### Crystals of space group C2/m compared by Grüneisen parameter, Young's modulus and volume per atom

For 16 crystals of space group C2/m, the Grüneisen parameter, Young's modulus and volume per atom below were calculated with PBEsol in VASP 6.6.1.

```
crystal     Grüneisen parameter at 300 K  Young's modulus (GPa)  volume per atom (Å³)
Mg3Sb2                              1.51                     50                  25.8
TlBiTeSe                            1.73                     54                  31.0
Cs2KLa3S6                           1.38                     55                  30.7
YTlTeS                              1.59                     61                  28.4
SrCaMg4Sb4                          1.25                     67                  28.8
BaMg2BiAs                           1.28                     68                  29.7
BaSrCd4As4                          1.44                     74                  26.0
Na3LuY2S6                           1.40                     80                  21.8
Na3Sc2InS6                          1.43                     82                  20.1
La4SeSO4                            1.57                    134                  19.7
NaLi2Rh3O6                          1.80                    154                   9.8
TiO2                                0.75                    173                  11.8
Ga2O3                               0.87                    191                  10.6
NaLi2Co3O6                          1.51                    228                   8.4
Na2LiCo3O6                          1.74                    229                   8.9
WAs2                                1.60                    239                  16.7
```

The Grüneisen parameter is largest for NaLi2Rh3O6 (1.80) and smallest for TiO2 (0.75). Grüneisen parameter and volume per atom show no clear relation in this table.

The 3 crystals that contain lithium have a mean Grüneisen parameter of 1.68, the others one of 1.37. The volume per atom of YTlTeS is 28.4 Å³, that of WAs2 16.7 Å³, although their Grüneisen parameter is nearly the same (1.59 against 1.60).